Young's modulus and minimum optical phonon frequency in crystals of three elements

This table holds Young's modulus and minimum optical phonon frequency of 10 crystals of three elements. Each value is a MACE-MPA-0 result from MACE 0.3.16.

```
crystal           Young's modulus (GPa)  min. optical phonon at Γ (cm⁻¹)
Au8SO3 (P-42m)                       15                            11.60
V5P4Br4 (Cm)                         46                            70.82
CuBiO2 (P4mm)                        55                           110.85
Al3InPd2 (Fmm2)                      88                            81.06
Si4Ge7Sn (Cm)                       101                            70.79
Mg3FeF8 (Cmmm)                      114                            95.23
TaCo2Cu (P3m1)                      116                            56.23
NiCu2Ag (P4/mmm)                    128                           116.28
VMoP2 (Imm2)                        331                           167.41
Hf3WC4 (Pm-3m)                      525                           122.65
```

The table shows a tendency: a higher minimum optical phonon frequency goes mostly with a higher Young's modulus. Against the trend, CuBiO2 has a higher minimum optical phonon frequency than TaCo2Cu, 110.85 cm⁻¹ against 56.23 cm⁻¹, and a Young's modulus that is lower, 55 GPa against 116 GPa. Hf3WC4 has the highest Young's modulus in the table, 525 GPa. Au8SO3 has the lowest, 15 GPa.